**Table of shear modulus, transverse speed of sound, elastic constant C11 and linear thermal expansion coefficient at 300 K for crystals of two elements**

Calculations with LDA in VASP give the shear modulus, transverse speed of sound, elastic constant C11 and linear thermal expansion coefficient at 300 K of the 19 crystals of two elements listed below.

| crystal | structure | shear modulus (GPa) | transverse speed of sound (km/s) | C11 (GPa) | linear thermal expansion at 300 K (×10⁻⁶/K) |
|---|---|---|---|---|---|
| MgTl | CsCl type | 6.0 | 0.8 | 48.35 | 28 |
| SrHg | CsCl type | 19.4 | 1.5 | 57.30 | 21 |
| CaTl | CsCl type | 24.0 | 1.8 | 60.26 | 19 |
| CuI | zinc blende | 18.4 | 1.7 | 70.50 | 12 |
| CaHg | CsCl type | 25.7 | 1.8 | 71.49 | 19 |
| MgHg | CsCl type | 15.6 | 1.3 | 72.16 | 24 |
| ZnSe | zinc blende | 31.2 | 2.4 | 97.47 | 7 |
| GaAs | zinc blende | 45.7 | 2.9 | 117.36 | 6 |
| MgO | zinc blende | 47.2 | 4.1 | 158.14 | 5 |
| YRh | CsCl type | 38.2 | 2.1 | 175.88 | 9 |
| HfAl3 | Cu3Au type | 72.4 | 3.3 | 196.90 | 11 |
| Pd3Pb | Cu3Au type | 57.3 | 2.1 | 231.23 | 12 |
| ScP | rock salt | 70.4 | 4.4 | 258.35 | 9 |
| CaO | rock salt | 88.5 | 5.0 | 264.06 | 11 |
| BAs | zinc blende | 132.1 | 5.0 | 287.16 | 4 |
| Be5Pt | F-43m | 175.9 | 4.8 | 429.46 | 9 |
| VMo | CsCl type | 81.7 | 3.0 | 440.27 | 6 |
| HfB2 | P6/mmm | 263.5 | 4.8 | 643.95 | 5 |
| IrRu | P4/mmm | 251.2 | 3.7 | 765.84 | 6 |

- As a rule, though not without exceptions, a higher elastic constant C11 goes with a higher shear modulus in this table.
- Compare MgHg with CaTl: a higher elastic constant C11 for MgHg (72.16 GPa against 60.26 GPa) comes with a lower shear modulus (15.6 GPa against 24.0 GPa).
- The elastic constant C11 drops step by step along MgHg 72.16 GPa, CaHg 71.49 GPa, SrHg 57.30 GPa, where a single element moves down its group.
- Of all entries, IrRu shows the highest elastic constant C11 and MgTl the lowest elastic constant C11.
- The 3 crystals that contain mercury have a mean elastic constant C11 of 66.98 GPa, the others one of 265.32 GPa.